Computed formation energy, band gap and volume per atom of crystals that contain scandium

Below you find the formation energy, band gap and volume per atom for 10 crystals that contain scandium. The numbers are calculated values. We used PBEsol in Quantum ESPRESSO. The column for mean atomic mass needs no calculation. The formula gives it directly.

```
crystal               formation energy (eV/atom)  band gap (eV)  mean atomic mass (u)  volume per atom (Å³)
ScAl2As3 (P-6m2)                          -0.576           0.00                    54                  18.7
ScGaCu2O4 (C2/m)                          -1.870           1.34                    38                  11.8
YScSi2O7 (C2)                             -3.300           4.76                    27                  12.1
LiScS2 (R-3m)                             -1.849           1.33                    29                  17.3
ScZnTl (P6_3/mmc)                         -0.269           0.00                   105                  19.6
ScTaGe2O6 (Fm-3m)                         -2.056           1.64                    47                  12.7
CaSc2Te2Se2 (P2/m)                        -1.554           0.33                    78                  27.5
Sc5FeN6 (P-3m1)                           -1.743           0.00                    30                  10.4
Sc3Zn2AlO8 (R-3m)                         -2.889           3.24                    30                  11.2
Sc2TaNbFe2Ru2 (P4mm)                      -0.369           0.00                    85                  14.9
```

In most cases a higher formation energy goes with a smaller band gap. Compare CaSc2Te2Se2 with Sc5FeN6. The formation energy is -1.554 eV/atom for CaSc2Te2Se2 and -1.743 eV/atom for Sc5FeN6. By the tendency, you would expect the opposite of what we find: the band gap of CaSc2Te2Se2 is larger, 0.33 eV against 0.00 eV. Among the crystals that contain oxygen, 4 in all, the mean band gap is 2.75 eV. Among the others it is 0.28 eV. Band gaps from PBEsol are usually smaller than measured ones.